Here we look at 16 point defects in crystals that contain oxygen. Their distance to the site's neighbours and change in volume per atom were calculated in SIESTA 5.4.2 with LDA, and the table below shows the results.

| crystal | crystal structure | defect | mean distance to neighbours (Å) | change in volume (%) |
|---|---|---|---|---|
| BaSrZr2O6 | Imm2 | 16.7% F | 2.217 | 2.10 |
| ZrTaPb2O6 | P4/mmm | 4.17% N | 2.000 | −0.02 |
| BaFe2PbO6 | P4/mmm | 8.33% F | 2.133 | 1.48 |
| Mg2ZnCdO4 | P3m1 | 6.25% Cl | 2.365 | 4.40 |
| ZnO | wurtzite | 12.5% N | 1.916 | −0.04 |
| BaSnO3 | cubic perovskite | 8.33% S | 2.352 | 6.89 |
| Ag2O | Cmme | 25% N, +1.6% biaxial strain in the (110) plane | 1.982 | −2.05 |
| WMoO6 | P4mm | 16.7% N | 1.803 | 1.61 |
| AlAgSb4O12 | P2/m | 25% Sn | 2.073 | −1.91 |
| Ir3RuO8 | Cmmm | 6.25% F | 2.053 | 0.99 |
| SnO | Pmmn | 25% Ga, −1.6% biaxial strain in the (100) plane | 2.042 | −5.11 |
| NaRhO2 | R-3m | 14.3% Ca | 2.328 | 1.08 |
| ScAlGa2O6 | R3 | 16.7% N | 2.022 | 2.45 |
| NaCaBO3 | C2/c | 16.7% Cl | 1.911 | 24.99 |
| ScTaSi2O8 | I-4m2 | 25% Al | 1.730 | 1.88 |
| LiTi2O4 | spinel | 6.25% B | 2.050 | 1.94 |

The change in volume per atom and the distance to the site's neighbours do not appear to be related in any clear way for these crystals. The change in volume per atom ranges from −5.11 % for SnO with 25% Ga up to 24.99 % for NaCaBO3 with 16.7% Cl.